**Point defects in crystals that contain iridium: change in volume per atom and distance to the site's neighbours**

Here are 13 point defects in crystals that contain iridium. The columns show change in volume per atom and distance to the site's neighbours. These are calculated values. The method is r2SCAN, and the program is VASP.

```
crystal     crystal structure                      defect  change in volume (%)  mean distance to neighbours (Å)
ZnIr2B2                I4/mmm  Mg-doped, cell of 25 atoms                  0.73                             2.77
Ir3Si                  I4/mcm                      25% Ge                  1.01                             2.55
YIr2Si2                P4/nmm                      25% Zn                  2.48                             2.51
Ti3Ir2W3                 Pmm2                    16.7% Ta                  0.89                             2.92
LaIrSi3                  I4mm  Al-doped, cell of 25 atoms                  0.69                             2.63
Ir                        fcc  Zr-doped, cell of 27 atoms                  1.30                             2.73
Hf2TiIrSi4                 Pm                    12.5% Zr                  0.32                             2.67
PtIr7                    Cmmm  Ga-doped, cell of 32 atoms                 -0.25                             2.72
Co3IrSi4                   R3                    12.5% Ge                  1.42                             2.62
IrO2                 P4_2/mnm  Cr-doped, cell of 24 atoms                 -1.06                             1.96
IrSn2                fluorite  Sb-doped, cell of 24 atoms                  0.31                             2.74
PdIr5                   P-3m1                    11.1% Pt                  0.03                             2.75
Ti3Ir                   Pm-3n                      25% Cd                  3.01                             2.89
```

Among these crystals, Ti3Ir with 25% Cd has the largest change in volume per atom. Cr-doped IrO2 has the smallest one. There is no clear trend between the change in volume per atom and the distance to the site's neighbours. High and low values are mixed.